This brief covers 15 strontium-doped crystals that contain oxygen. Their substitution energy and maximum gap near the Fermi level, as listed in the table, were calculated with PBEsol in VASP.

| crystal | crystal structure | defect | substitution energy (eV) | max. gap near the Fermi level (eV) |
|---|---|---|---|---|
| Y2Si2O7 | C2/m | Sr-doped, cell of 33 atoms | 4.22 | 4.799 |
| Sc2Si2O7 | C2/m | Sr-doped, cell of 33 atoms | 3.76 | 4.536 |
| La2O3 | P-3m1 | Sr-doped, cell of 30 atoms | 3.74 | 3.891 |
| LaYAl2O6 | Imm2 | Sr-doped, cell of 40 atoms | 3.73 | 4.255 |
| LaScO3 | Pnma | Sr-doped, cell of 40 atoms | 3.71 | 4.017 |
| LaN3O6 | R3m | Sr-doped, cell of 50 atoms | 2.54 | 2.119 |
| K3NaS2O8 | P-3m1 | Sr-doped, cell of 42 atoms | 1.26 | 5.144 |
| KClO3 | R3m | Sr-doped, cell of 35 atoms | 0.48 | 4.563 |
| Ba2ZrHfO6 | P4/mmm | Sr-doped, cell of 30 atoms | 0.29 | 3.297 |
| Ba2ZrPbO6 | Fm-3m | Sr-doped, cell of 40 atoms | 0.28 | 2.301 |
| Ba3Hf2SnO9 | P4/mmm | Sr-doped, cell of 30 atoms | 0.24 | 2.740 |
| BaZrO3 | cubic perovskite | Sr-doped, cell of 40 atoms | 0.19 | 3.127 |
| Ba2ZrTiO6 | Fm-3m | Sr-doped, cell of 40 atoms | 0.13 | 2.369 |
| Ba2HfTiO6 | Fm-3m | Sr-doped, cell of 40 atoms | -0.08 | 2.393 |
| InGaZnO4 | R3m | Sr-doped, cell of 28 atoms | -0.28 | 1.379 |

Substitution energy and maximum gap near the Fermi level broadly go together in this set, with a higher substitution energy usually matched by a larger maximum gap near the Fermi level. The tendency does not hold for Sr-doped LaN3O6 compared with Sr-doped BaZrO3. Although the substitution energy of Sr-doped LaN3O6 is higher, 2.54 eV as opposed to 0.19 eV, its maximum gap near the Fermi level of 2.119 eV is smaller than the 3.127 eV of Sr-doped BaZrO3. Among the crystals listed, Sr-doped K3NaS2O8 has the largest maximum gap near the Fermi level (5.144 eV) and Sr-doped InGaZnO4 the smallest (1.379 eV).

Each defect is taken to be neutral, and the reference for exchanged atoms is the pure elements.